### Calculated density, formation energy, minimum direct gap and mean nearest-neighbour distance for crystals of four elements

The table below lists the density, formation energy, minimum direct gap and mean nearest-neighbour distance of 9 crystals of four elements, all calculated with r2SCAN+rVV10 in VASP 6.6.1.

| crystal | structure | density (g/cm³) | formation energy (eV/atom) | minimum direct gap (eV) | mean nearest-neighbour distance (Å) |
|---|---|---|---|---|---|
| Li2TaNbO6 | C2 | 5.5 | −2.880 | 4.089 | 1.99 |
| BaLaAlO4 | I4mm | 6.5 | −3.470 | 3.203 | 2.13 |
| LaAl2BiO6 | P-3m1 | 6.3 | −2.792 | 2.939 | 1.96 |
| HfSnSe3S | P3m1 | 6.3 | −1.033 | 1.601 | 2.65 |
| InGeSbTe4 | R3m | 6.4 | −0.190 | 0.802 | 2.95 |
| GaGeBi3Se7 | P3m1 | 7.0 | −0.379 | 0.652 | 2.78 |
| WMo2Te4Se2 | P3m1 | 7.8 | −0.363 | 0.607 | 2.66 |
| MgTiGe2O5 | P3m1 | 3.9 | −1.999 | 0.486 | 1.96 |
| GeSnSb4Te8 | C2/m | 6.3 | −0.138 | 0.391 | 3.01 |

A quick scan shows that the minimum direct gap ranges from 0.391 eV for GeSnSb4Te8 up to 4.089 eV for Li2TaNbO6. As a general pattern, the formation energy tends to be lower where the minimum direct gap is larger. Some crystals may not follow it. Not every pair follows it. Compare InGeSbTe4 and MgTiGe2O5: the minimum direct gap of InGeSbTe4 is 0.802 eV, that of MgTiGe2O5 is 0.486 eV, but for the formation energy we find −0.190 eV/atom for InGeSbTe4 and −1.999 eV/atom for MgTiGe2O5, so the formation energy of InGeSbTe4 is higher. The 4 crystals that contain germanium have a mean minimum direct gap of 0.583 eV. For the others, the mean is 2.488 eV.